The values in the table were obtained from r2SCAN calculations in VASP 6.6.1 and cover the bulk modulus and lattice parameter c of 12 crystals of the WC type.

| crystal | bulk modulus (GPa) | c (Å) |
|---|---|---|
| TiN | 262.57 | 2.7129 |
| MoC | 362.42 | 2.8211 |
| MoN | 369.53 | 2.8439 |
| NbC | 279.45 | 2.8645 |
| WN | 415.84 | 2.8838 |
| TaN | 360.60 | 2.8890 |
| TaP | 211.28 | 3.3146 |
| NbP | 192.50 | 3.3245 |
| CdPd | 115.15 | 4.4240 |
| CdAu | 84.65 | 4.5284 |
| CdAg | 82.40 | 4.7163 |
| AuPt | 206.90 | 4.8528 |

A larger lattice parameter c tended to go with a lower bulk modulus in this set. Comparing WN with TiN went against the tendency: the lattice parameter c of WN was larger (2.8838 Å against 2.7129 Å), yet its bulk modulus was higher (415.84 GPa against 262.57 GPa). Likewise, CdPd had a bulk modulus of 115.15 GPa while AuPt had one of 206.90 GPa, which was higher, even though AuPt had the larger lattice parameter c (4.8528 Å against 4.4240 Å).